**Results for the volume per atom, bulk modulus and shear modulus of crystals with the rock-salt structure**

The table lists the volume per atom, bulk modulus and shear modulus of 11 crystals with the rock-salt structure, calculated with MS2 in VASP.

<table>
<tr><th>crystal</th><th>volume per atom (Å³)</th><th>bulk modulus (GPa)</th><th>shear modulus (GPa)</th></tr>
<tr><td>PbS</td><td>26.030</td><td>61.68</td><td>33.1</td></tr>
<tr><td>ScN</td><td>11.383</td><td>220.37</td><td>173.2</td></tr>
<tr><td>TaN</td><td>10.542</td><td>359.82</td><td>116.4</td></tr>
<tr><td>SnSb</td><td>27.989</td><td>62.88</td><td>29.5</td></tr>
<tr><td>PbSe</td><td>28.889</td><td>54.48</td><td>30.2</td></tr>
<tr><td>HfC</td><td>12.265</td><td>257.08</td><td>199.4</td></tr>
<tr><td>TiN</td><td>9.489</td><td>308.25</td><td>203.7</td></tr>
<tr><td>TaC</td><td>11.000</td><td>348.02</td><td>226.4</td></tr>
<tr><td>InN</td><td>12.493</td><td>167.14</td><td>97.9</td></tr>
<tr><td>InSb</td><td>27.271</td><td>57.20</td><td>10.5</td></tr>
<tr><td>GaN</td><td>9.298</td><td>246.50</td><td>157.1</td></tr>
</table>

Across the table, the volume per atom mostly decreased where the bulk modulus increased. One deviation concerned TaC and GaN. Although TaC had the higher bulk modulus, with 348.02 GPa against 246.50 GPa, its volume per atom (11.000 Å³) was larger than that of GaN (9.298 Å³). The calculations placed PbSe at the top of the range in volume per atom, with 28.889 Å³, and GaN at the bottom, with 9.298 Å³. Averaged over the 5 crystals that contain nitrogen, the volume per atom was 10.641 Å³. The remaining crystals averaged 22.241 Å³.